### Crystals of space group P-3m1: minimum optical phonon frequency, shear modulus, maximum zone-centre phonon frequency without LO shift and density

Each row of the table belongs to one of 18 crystals of space group P-3m1 and gives minimum optical phonon frequency, shear modulus, maximum zone-centre phonon frequency without LO shift and density, calculated with PET-MAD-S 1.6 in UPET.

| crystal | min. optical phonon at Γ (cm⁻¹) | shear modulus (GPa) | max. phonon at Γ, no LO shift (cm⁻¹) | density (g/cm³) |
|---|---|---|---|---|
| NbMo2 | 166.3 | 75.57 | 194.0 | 9.6 |
| InAu3Sn4 | 14.5 | 11.33 | 149.0 | 10.0 |
| Cd2PbSe3 | 46.4 | 26.80 | 162.7 | 7.4 |
| Lu2ScTl9 | 27.4 | 11.17 | 132.1 | 12.2 |
| TiNb2C3 | 121.7 | 163.23 | 584.5 | 6.8 |
| Ge2PbTe3 | −70.0 | 28.88 | 154.3 | 6.9 |
| TaMo2N3 | 74.8 | 176.60 | 528.9 | 11.2 |
| KTiS2 | 112.8 | 36.81 | 403.7 | 3.1 |
| CuAuGe2 | 75.6 | 31.37 | 243.8 | 9.7 |
| InAg2Au | 52.5 | 21.62 | 165.1 | 11.7 |
| WMo2S9 | 10.2 | 31.83 | 472.8 | 3.6 |
| TaMo2 | 131.6 | 83.17 | 190.6 | 12.6 |
| V3WP4 | 110.5 | 129.19 | 454.6 | 7.1 |
| LiAl2Cu | 171.9 | 30.26 | 433.6 | 2.8 |
| LiCu3Sn2 | 42.6 | 18.64 | 315.9 | 6.7 |
| Cu9Au2Pt | 69.3 | 59.38 | 223.3 | 12.5 |
| NbAl2Ru3 | 181.7 | 120.60 | 312.5 | 8.8 |
| AlCu2Ru | 94.2 | 62.29 | 318.7 | 8.2 |

Of the crystals in the table, TaMo2N3 has the highest shear modulus, 176.60 GPa, and Lu2ScTl9 the lowest shear modulus, 11.17 GPa. Crystals with a higher maximum zone-centre phonon frequency without LO shift mostly have a higher shear modulus as well, though not without exceptions. LiAl2Cu runs against this: its maximum zone-centre phonon frequency without LO shift is higher than that of TaMo2 (433.6 cm⁻¹ against 190.6 cm⁻¹), yet its shear modulus, 30.26 GPa, is lower than the 83.17 GPa of TaMo2. Reading the table: each phonon frequency listed with a minus sign is imaginary. Where one appears, the structure is not stable as given.